# Distance to the site's neighbours and change in volume per atom for a set of point defects in crystals that contain scandium

For 11 point defects in crystals that contain scandium, the distance to the site's neighbours and change in volume per atom were calculated with PBE using VASP 6.6.1. The results are given below.

| crystal | crystal structure | defect | mean distance to neighbours (Å) | change in volume (%) |
|---|---|---|---|---|
| YScGa4N6 | Cm | 5.56% C | 2.19 | 0.60 |
| ScTaSi2O8 | I-4m2 | 16.7% Al | 1.74 | 1.24 |
| Sc4AlN5 | R-3m | In-doped, cell of 40 atoms | 2.26 | 2.20 |
| ScPt3 | Cu3Au type | 8.33% Li | 2.81 | -0.40 |
| ScPO4 | I4_1/amd | Si-doped, cell of 36 atoms | 1.64 | 0.87 |
| ScNbIr6B | F-43m | Sn-doped, cell of 36 atoms | 2.90 | 0.61 |
| ScAl3O6 | R3 | Ti-doped, cell of 40 atoms | 2.08 | -0.43 |
| Na2LiSc3S6 | P2/m | Zr-doped, cell of 24 atoms | 2.63 | -0.42 |
| ScN | R-3m | 12.5% O, +2% biaxial strain in the (111) plane | 2.31 | -0.33 |
| YSc2Al2InN6 | P1 | 16.7% C | 2.19 | 0.46 |
| ScTlS2 | P6_3/mmc | 25% Sn | 2.72 | 2.04 |

Of the crystals listed, Sn-doped ScNbIr6B has the largest distance to the site's neighbours (2.90 Å) and Si-doped ScPO4 the smallest distance to the site's neighbours (1.64 Å). No consistent relation between the change in volume per atom and the distance to the site's neighbours is apparent here.

The 3 crystals that contain oxygen have a mean distance to the site's neighbours of 1.82 Å, the others one of 2.50 Å. YScGa4N6 with 5.56% C and Sn-doped ScNbIr6B have nearly the same change in volume per atom (0.60 % and 0.61 %), but their distance to the site's neighbours differs clearly: 2.19 Å against 2.90 Å.